For 9 single layers, the band gap, ionisation energy and effective hole mass given here were calculated with SCAN, using VASP 6.6.1. The calculations start from structures that had been relaxed beforehand with r2SCAN+D3(BJ).

| crystal | band gap (eV) | ionisation energy (eV) | hole mass (mₑ) |
|---|---|---|---|
| W2MoS6 | 1.80 | 6.02 | 0.53 |
| HfPt2S6 | 1.88 | 6.48 | 2.26 |
| WS2 | 1.93 | 5.92 | 0.38 |
| GeSn2Se6 | 0.62 | 6.11 | 0.38 |
| BiSb3Te2Se4 | 0.99 | 5.76 | 0.70 |
| ZnCdBr2Cl2 | 4.16 | 7.57 | 0.89 |
| CdMoTeO6 | 3.53 | 8.33 | 3.71 |
| HgPbTe2 | 0.44 | 5.29 | 0.07 |
| Bi2Sb2Te5S | 0.73 | 5.17 | 0.41 |

Crystals with a higher ionisation energy mostly also have a larger band gap. GeSn2Se6 goes against this trend. Its ionisation energy is higher than that of WS2, 6.11 eV against 5.92 eV. Yet its band gap is smaller, 0.62 eV against 1.93 eV. At 4.16 eV, the band gap of ZnCdBr2Cl2 is the largest listed here. The smallest value, 0.44 eV, is that of HgPbTe2.